**Computed electron affinity, surface energy relative to the bulk and H2 and minimum direct gap across films with (11-20) faces that contain germanium**

I run PBEsol calculations in GPAW 26.7.0 for 9 films with (11-20) faces that contain germanium, and the table shows the resulting electron affinity, surface energy relative to the bulk and H2 and minimum direct gap.

| crystal | crystal structure | film | electron affinity (eV) | surface energy against bulk and H2 (J/m²) | minimum direct gap (eV) |
|---|---|---|---|---|---|
| GeSn(11-20) | wurtzite | 4.3 Å, H-capped | 2.97 | 0.41 | 2.6 |
| Ge(11-20) | P6_3/mmc | 8.0 Å, H-capped | 3.26 | 0.37 | 1.6 |
| SiGeSn2(11-20) | R3m | 4.3 Å, H-capped | 3.22 | 0.35 | 1.9 |
| Ge3Sn(11-20) | P3m1 | 6.2 Å, H-capped | 3.22 | 0.35 | 1.9 |
| SiGe3Sn2(11-20) | P3m1 | 4.2 Å, H-capped | 3.23 | 0.31 | 1.9 |
| SiGe3(11-20) | R3m | 4.0 Å, H-capped | 2.93 | 0.30 | 2.1 |
| SiGe4Sn(11-20) | P3m1 | 6.1 Å, H-capped | 3.45 | 0.29 | 1.4 |
| SiGe(11-20) | R-3m | 7.9 Å, H-capped | 3.44 | 0.25 | 1.1 |
| Si3GeSn2(11-20) | P3m1 | 8.2 Å, H-capped | 3.57 | 0.07 | 1.0 |

As a rule, though not a strict one, a crystal with a higher surface energy relative to the bulk and H2 also has a larger minimum direct gap. Compare Ge(11-20) with SiGe3(11-20). The surface energy relative to the bulk and H2 is 0.37 J/m² for Ge(11-20) and 0.30 J/m² for SiGe3(11-20). The minimum direct gap is 1.6 eV and 2.1 eV. So Ge(11-20) has the higher surface energy relative to the bulk and H2 and yet the smaller minimum direct gap.